Calculated density and mean nearest-neighbour distance for crystals of space group Pnma

This table gives 9 crystals of space group Pnma with their density and mean nearest-neighbour distance, calculated in UPET 0.3.1 with PET-OMat-S. The mean atomic mass column comes from the formula, not from the calculations.

| crystal | density (g/cm³) | mean atomic mass (u) | mean nearest-neighbour distance (Å) |
|---|---|---|---|
| LiHgPO4 | 5.7 | 43 | 1.74 |
| ScAlO3 | 4.2 | 24 | 1.94 |
| LaScO3 | 5.7 | 46 | 2.17 |
| Fe2P | 7.2 | 48 | 2.20 |
| CoReP | 12.8 | 92 | 2.22 |
| Al2Ru | 6.1 | 52 | 2.58 |
| ZrSi | 5.6 | 60 | 2.60 |
| LaAsTe | 6.5 | 114 | 3.01 |
| Ca2In | 3.3 | 65 | 3.30 |

Crystals with a larger mean nearest-neighbour distance mostly have a higher mean atomic mass, with some exceptions. Compare ZrSi and CoReP. ZrSi has a larger mean nearest-neighbour distance (2.60 Å vs 2.22 Å), but its mean atomic mass is lower: 60 u vs 92 u. Mean nearest-neighbour distance is almost the same for Fe2P and CoReP, 2.20 Å and 2.22 Å, while mean atomic mass differs clearly: 48 u against 92 u. Mean nearest-neighbour distance is largest for Ca2In (3.30 Å) and smallest for LiHgPO4 (1.74 Å).